**Table of change in volume per atom and distance to the site's neighbours for point defects in crystals that contain titanium**

Using MACE with MACE-MPA-0, the change in volume per atom and distance to the site's neighbours were calculated for 9 point defects in crystals that contain titanium. The table shows the results.

| crystal | crystal structure | defect | change in volume (%) | mean distance to neighbours (Å) |
|---|---|---|---|---|
| Ti7C3N4 | R3m | 8.33% S | 2.507 | 2.3502 |
| Ti3PdSi4 | Pm | 25% Bi | 14.106 | 2.9071 |
| Ti3CrN4 | Pm-3m | 6.25% Cl | 5.582 | 2.3380 |
| TiTa2NbAl12 | Pmmm | Zr-doped, cell of 32 atoms | 1.351 | 2.8411 |
| TiIr3 | Cu3Au type | Hf-doped, cell of 32 atoms | 0.887 | 2.7884 |
| ZrTiSn2 | Pmn2_1 | In-doped, cell of 32 atoms | -0.013 | 3.0265 |
| TiAl | P4/mmm | 12.5% Zr | 2.483 | 2.8962 |
| TiO2 | P4_2/mnm | Pd-doped, cell of 24 atoms | 0.725 | 2.0229 |
| TiMoC | I-4m2 | 25% N | -1.870 | 2.0800 |

In this table, no clear link between the distance to the site's neighbours and the change in volume per atom can be seen. Ti3PdSi4 with 25% Bi and TiAl with 12.5% Zr have nearly the same distance to the site's neighbours (2.9071 Å and 2.8962 Å), but clearly different values of change in volume per atom: 14.106 % and 2.483 %.